## Crystals that contain rhodium: density of states near the Fermi level, basal-plane phonon-limited resistivity at 300 K, basal-plane product of resistivity and mean free path and c-axis Drude plasma energy

The table below lists the density of states near the Fermi level, basal-plane phonon-limited resistivity at 300 K, basal-plane product of resistivity and mean free path and c-axis Drude plasma energy of 6 crystals that contain rhodium, all calculated with r2SCAN in the unnamed plane-wave code.

| crystal | DOS within 0.2 eV of the Fermi level (states/eV per atom) | basal-plane phonon-limited resistivity at 300 K (μΩ cm) | basal-plane product of resistivity and mean free path (×10⁻¹⁶ Ω m²) | c-axis Drude plasma energy (eV) |
|---|---|---|---|---|
| Rh5Mo (P-62m) | 1.088 | 20.5 | 10.23 | 6.31 |
| TiAl2Rh (P4/mmm) | 0.684 | 20.2 | 8.84 | 4.12 |
| AlRh (NiAs type) | 0.642 | 11.3 | 8.93 | 7.99 |
| NbCo2Rh (P4/mmm) | 0.696 | 10.4 | 10.45 | 4.91 |
| AlNiRh (P3m1) | 0.537 | 7.8 | 7.20 | 3.65 |
| PtRh3 (I4/mmm) | 1.431 | 6.1 | 3.52 | 8.58 |

In most cases, a crystal whose density of states near the Fermi level is higher also has a higher c-axis Drude plasma energy. Compare NbCo2Rh with AlRh. Although NbCo2Rh has the higher density of states near the Fermi level of the two (0.696 states/eV per atom and 0.642 states/eV per atom), its c-axis Drude plasma energy of 4.91 eV is lower than the 7.99 eV of AlRh. Of the crystals in the table, PtRh3 has the highest density of states near the Fermi level, at 1.431 states/eV per atom, and AlNiRh has the lowest, at 0.537 states/eV per atom. Among the crystals in the table, 3 contain aluminium. Their mean density of states near the Fermi level is 0.621 states/eV per atom, whereas the mean for the others is 1.072 states/eV per atom.